## Current results on effective electron mass, refractive index and band gap for crystals of four elements

In this round I calculated effective electron mass, refractive index and band gap for 8 crystals of four elements using the unnamed plane-wave code with r2SCAN+D3(BJ)-ATM, and I list the values here. The starting point was a set of structures relaxed earlier with r2SCAN. The mean atomic mass column is taken from the formulas and not from any of the runs.

| crystal | structure | electron mass (mₑ) | long-wavelength refractive index | band gap (eV) | mean atomic mass (u) |
|---|---|---|---|---|---|
| Na4SeSO8 | F222 | 0.6 | 1.513 | 4.6 | 24 |
| ZrSi3Ge2O12 | P1 | 0.6 | 1.645 | 5.1 | 28 |
| Si2GeSnO8 | P1 | 0.6 | 1.609 | 3.9 | 31 |
| Mg2SiSnN4 | P2_1 | 0.3 | 2.185 | 2.8 | 31 |
| Ga2SiGeO7 | Cm | 0.3 | 1.822 | 3.6 | 32 |
| Sc2AlInO6 | R3 | 0.5 | 2.023 | 4.5 | 33 |
| BeAg2GeS4 | I-4 | 0.2 | 2.540 | 2.0 | 53 |
| Ga2InAg3S6 | C2/m | 0.2 | 2.646 | 1.4 | 64 |

On the whole, a smaller effective electron mass is mostly found in the crystals whose refractive index is higher. The trend fails for Sc2AlInO6 and Ga2SiGeO7. Sc2AlInO6 leads in refractive index, 2.023 to 1.822, and yet its effective electron mass of 0.5 mₑ is larger than the 0.3 mₑ of Ga2SiGeO7.